### Calculated density, degree of spin polarisation near the Fermi level and volume per atom for crystals of space group P4/mmm

Using PBE in VASP 6.6.1, we calculated the density, degree of spin polarisation near the Fermi level and volume per atom of 12 crystals of space group P4/mmm, which the table below summarizes. The column of mean atomic mass is determined by the formula, not by the calculations. Calculations with PBE usually yield volumes slightly above measured values, and densities slightly below them.

```
crystal      mean atomic mass (u)  density (g/cm³)  degree of spin polarisation (%)  volume per atom (Å³)
Fe2PdIr                    102.58             12.5                                3                13.574
BaFeCO2                     47.44              6.0                                5                13.060
NaGdGa6                     74.82              6.3                                6                19.815
Ti2Ta2Co5Ni                 81.10             10.2                                8                13.244
La2VFeO6                    48.06              6.7                                9                11.863
La2TiVO6                    47.26              6.4                               25                12.175
La2TiMnO6                   47.66              6.5                               37                12.085
Ba2ZrRuO6                   56.29              6.5                               45                14.271
Mn3Zn2In                    68.40              7.6                               47                14.858
LiScMn2O4                   28.22              4.4                               61                10.605
Sr2TaVO6                    50.31              6.5                               81                12.788
MnCdO2                      49.84              6.6                               86                12.568
```

The density is highest for Fe2PdIr (12.5 g/cm³) and lowest for LiScMn2O4 (4.4 g/cm³). The mean atomic mass mostly increases together with the density.

Compared with NaGdGa6, La2VFeO6 has a higher density (6.7 g/cm³ against 6.3 g/cm³) but a lower mean atomic mass (48.06 u against 74.82 u), contrary to the trend. More room per atom makes NaGdGa6 the less dense of the two. With 19.815 Å³ per atom against 11.863 Å³ for La2VFeO6, it is less dense despite its heavier atoms. Separating the 8 crystals that contain oxygen from the rest gives a mean density of 6.2 g/cm³ for this group and 9.2 g/cm³ for the remainder.